**A look at crystals of space group Pa-3 through their band gaps**

For 8 crystals of space group Pa-3, we calculated the band gaps with LDA, using GPAW 26.7.0. The results are collected in the table that follows. Before these calculations, each structure was relaxed with another method, PBE. Only the mean atomic mass does not come from the calculations, since it is determined by the formula.

```
crystal  mean atomic mass (u)  band gap (eV)
MgF2                       21            6.3
GaHO2                      26            2.3
GeO2                       35            0.6
MnS2                       40            0.0
SnO2                       50            0.5
MnTe2                     103            0.0
RhTe2                     119            0.0
HgSe2                     120            0.0
```

As a rule of thumb, the band gap runs against the mean atomic mass here. A crystal whose mean atomic mass is higher mostly has a band gap that is smaller. One exception is SnO2. Its mean atomic mass of 50 u is higher than the 40 u of MnS2, but its band gap, at 0.5 eV, is larger than that of MnS2, at 0.0 eV.

It is well known that LDA tends to give band gaps below the measured values.